Crystals that contain gallium: formation energy, density and volume per atom

Below are the formation energy, density and volume per atom of 10 crystals that contain gallium. They come from PBE calculations in GPAW.

```
crystal       structure  formation energy (eV/atom)  density (g/cm³)  volume per atom (Å³)
ScGaS3              R3c                     -1.1790            3.450                  20.3
Cs2GaBSe6          P2_1                     -0.6949            4.091                  33.3
AlGaIn2S6         P-6m2                     -0.6056            4.006                  21.5
GaAlAs2            Ima2                     -0.4134            4.303                  23.8
Nb2AlGa5           Cmmm                     -0.3207            7.261                  16.0
Ga2SbAs             R3m                     -0.2301            5.175                  27.0
MnGaCo2         Heusler                     -0.2188            8.557                  11.8
Al3Ga3Sb4As2         Pc                     -0.2125            4.588                  28.0
GaW4Te8           F-43m                     -0.0546            9.191                  25.4
GaCu6Sn           P-6m2                     -0.0334            8.588                  13.8
```

The formation energy ranges from -1.1790 eV/atom for ScGaS3 to -0.0334 eV/atom for GaCu6Sn. A trend links the two properties. When the density is higher, the formation energy is usually higher as well. An exception is Nb2AlGa5. Its density of 7.261 g/cm³ is higher than the 4.588 g/cm³ of Al3Ga3Sb4As2. Its formation energy of -0.3207 eV/atom is lower than the -0.2125 eV/atom of Al3Ga3Sb4As2.

These calculations do not show whether all of these crystals can be made. Some exist only on paper.